The numbers below are calculated, not measured. They give refractive index and longitudinal speed of sound for 7 crystals that contain sulfur, from r2SCAN runs in the unnamed code.

| crystal | structure | long-wavelength refractive index | longitudinal speed of sound (km/s) |
|---|---|---|---|
| MgCd3Se2S2 | Cmm2 | 2.316 | 4.11 |
| InAgS2 | R-3m | 2.503 | 4.16 |
| MgCdSeS | Pmm2 | 2.204 | 4.42 |
| SnS2 | Fd-3m | 2.526 | 4.45 |
| AgGaS2 | P3m1 | 2.948 | 4.56 |
| HfSO | P2_13 | 2.556 | 5.38 |
| Mg2SnS3 | Immm | 3.070 | 5.80 |

If you sort by longitudinal speed of sound, the refractive index mostly rises along with it. A higher longitudinal speed of sound tends to mean a higher refractive index. MgCd3Se2S2 and MgCdSeS are a counterexample. With 4.42 km/s against 4.11 km/s, MgCdSeS has the higher longitudinal speed of sound. But its refractive index is lower: 2.204, against 2.316 for MgCd3Se2S2.